Listed below are 9 crystals of space group R3m together with their minimum direct gaps, as calculated in VASP 6.6.1 at the mBJ level. We take the structures as relaxed with PBE, a separate method from the one behind the tabulated values. The mean atomic mass is simply read off from the formula of each crystal, not obtained from the calculations.

| crystal | minimum direct gap (eV) | mean atomic mass (u) |
|---|---|---|
| Al2BiAs | 0.19 | 84.5 |
| AgGaS2 | 1.95 | 60.4 |
| Al2O3 | 5.92 | 20.4 |
| Mg2Hg3SeS4 | 1.35 | 85.8 |
| TiSi4C5 | 1.80 | 22.0 |
| GaCuS2 | 0.81 | 49.3 |
| Mg2Zn3SeS4 | 3.31 | 45.2 |
| HgZnTe2 | 0.74 | 130.3 |
| Mg2Cd3SeS4 | 2.95 | 59.3 |

There is a tendency, rather than a strict rule, for a larger minimum direct gap to accompany a lower mean atomic mass. One case running against this is AgGaS2, whose minimum direct gap (1.95 eV) exceeds that of GaCuS2 (0.81 eV) while its mean atomic mass (60.4 u) is higher than that of GaCuS2 (49.3 u).